Listed below are 6 crystals of space group Pm that contain oxygen together with their minimum direct gap and formation energy, as calculated with PBEsol using ABINIT 10.8.3.

```
crystal    minimum direct gap (eV)  formation energy (eV/atom)
WSnO5                          0.9                     -1.8241
BaCaSn2O6                      1.3                     -2.2046
NaNbO3                         2.9                     -2.5489
ZnBe3SO3                       1.4                     -1.9118
Lu3AlO6                        2.0                     -3.1710
WPbO5                          1.0                     -1.5192
```

In general, a higher formation energy goes with a smaller minimum direct gap, although the trend is not strict. The trend does not hold for NaNbO3 and Lu3AlO6. Although the formation energy of NaNbO3 is higher, at -2.5489 eV/atom compared with -3.1710 eV/atom, its minimum direct gap is larger: 2.9 eV against 2.0 eV. Among these crystals, NaNbO3 has the largest minimum direct gap, at 2.9 eV, and WSnO5 the smallest, at 0.9 eV.